Crystals of space group Fm-3m: band gaps

For 13 crystals of space group Fm-3m, the band gaps were calculated with LDA, using GPAW. The results are collected in the table that follows. Relaxation of the crystal structures preceded these calculations and was carried out with PBEsol. The mean atomic mass is included for reference. It depends only on the formula and not on any calculation.

\begin{tabular}{lrr}
\hline
crystal & mean atomic mass (u) & band gap (eV) \\
\hline
K2WCl6 & 52.75 & 0.0 \\
KSbF6 & 34.36 & 5.3 \\
Ba2ZnWO6 & 61.99 & 2.9 \\
ZnWPb2O6 & 75.96 & 2.6 \\
MnFePd6 & 93.66 & 0.0 \\
BaSrHf2O6 & 67.79 & 3.5 \\
GaOs3 & 160.10 & 0.0 \\
Ba2TiSnO6 & 53.72 & 2.9 \\
Ba2TaBiS6 & 85.70 & 0.9 \\
Rb3CeF6 & 51.05 & 0.0 \\
Li3Cd & 33.31 & 0.0 \\
BaSrTi2O6 & 41.67 & 1.8 \\
BaSrZr2O6 & 50.34 & 3.2 \\
\hline
\end{tabular}

Knowing the mean atomic mass of one of these crystals says little about its band gap.